Computed maximum gap near the Fermi level and distance to the site's neighbours: point defects in crystals that contain zinc

The maximum gap near the Fermi level and distance to the site's neighbours of 10 point defects in crystals that contain zinc in this table come from WC calculations in SIESTA 5.4.2.

| crystal | crystal structure | defect | max. gap near the Fermi level (eV) | mean distance to neighbours (Å) |
|---|---|---|---|---|
| ZnCdC2O6 | R-3 | 25% Ga | 2.29 | 1.783 |
| ZnO | zinc blende | 6.25% H | 1.43 | 1.983 |
| ZnSnO3 | R-3 | 12.5% Ta | 1.34 | 2.012 |
| Zn5TeSe2S2 | I-4m2 | 10% Al | 1.20 | 2.339 |
| Zn4CdS5 | I-4m2 | 12.5% Li | 2.08 | 2.362 |
| Zn4SeS3 | Pm | 25% Ga | 0.77 | 2.496 |
| ZnHgS2 | P6_3mc | In-doped, cell of 32 atoms | 0.32 | 2.524 |
| Mg3Zn2O5 | Immm | 10% As | 0.92 | 2.525 |
| ZnCd4Se5 | I-4m2 | 20% P | 0.54 | 2.531 |
| Zn2CdS3 | P3m1 | Sb-doped, cell of 24 atoms | 1.26 | 2.704 |

Where the maximum gap near the Fermi level is larger, the distance to the site's neighbours is usually smaller. Sb-doped Zn2CdS3 does not fit this trend. Its maximum gap near the Fermi level is larger than that of Zn4SeS3 with 25% Ga (1.26 eV against 0.77 eV), yet its distance to the site's neighbours is larger (2.704 Å against 2.496 Å). Split by whether they contain oxygen, the crystals give mean distance to the site's neighbours values of 2.076 Å (4 crystals) and 2.493 Å (the rest).